For 6 crystals of space group I-42m that contain selenium the lattice parameters a were computed with AM05, using SIESTA, and the results are listed below. Keep in mind that the average atomic mass is simply worked out from the formula and involves no calculation of the crystal.

| crystal | mean atomic mass (u) | a (Å) |
|---|---|---|
| Cu3AsSe4 | 73 | 5.5834 |
| GaInCu2Se4 | 78 | 5.7609 |
| Rb2ScInSe4 | 81 | 8.4338 |
| CdCu2SnSe4 | 84 | 5.8678 |
| Cu2HgSnSe4 | 95 | 5.8993 |
| InCd2AuSe4 | 107 | 6.0832 |

The mean atomic mass and the lattice parameter a broadly move together here. A higher mean atomic mass usually means a larger lattice parameter a, though not in every case. Cu2HgSnSe4 and Rb2ScInSe4 are a case where the trend breaks. Although Cu2HgSnSe4 has the higher mean atomic mass, at 95 u versus 81 u, its lattice parameter a is smaller, at 5.8993 Å versus 8.4338 Å. Averaged over the 3 entries that contain indium, the lattice parameter a is 6.7593 Å, compared with 5.7835 Å for the remaining ones.